**Films that contain nitrogen: ionisation energy, band gap and electron affinity**

Below are ionisation energy, band gap and electron affinity of 8 films that contain nitrogen. All values were calculated with PBE0@PBE using GPAW. Structures were relaxed beforehand with PBE.

| crystal | crystal structure | film | ionisation energy (eV) | band gap (eV) | electron affinity (eV) |
|---|---|---|---|---|---|
| CsLaNF(11-20) | R3m | 5.8 Å | 2.90 | 2.1 | 0.8 |
| GaInN2(110) | I-42d | 5.1 Å | 6.44 | 2.2 | 4.3 |
| Ca3BN3(110) | P4/mmm | 12.6 Å | 3.88 | 2.4 | 1.5 |
| Li2HfN2(10-11) | P-3m1 | 10.0 Å | 4.59 | 3.0 | 1.6 |
| AlN(110) | rock salt | 12.9 Å | 5.89 | 3.1 | 2.8 |
| Si2GeN4(010) | P2_1/m | 6.0 Å | 7.41 | 3.6 | 3.8 |
| AlGa5N6(10-10) | P31m | 14.4 Å | 7.16 | 3.9 | 3.3 |
| BN(110) | zinc blende | 7.7 Å | 7.89 | 4.6 | 3.3 |

The electron affinity is largest for GaInN2(110) at 4.3 eV and smallest for CsLaNF(11-20) at 0.8 eV. Where the ionisation energy is higher, the electron affinity is usually larger too. Compare BN(110) with GaInN2(110): ionisation energy 7.89 eV and 6.44 eV, electron affinity 3.3 eV and 4.3 eV. Here the higher ionisation energy comes with the smaller electron affinity.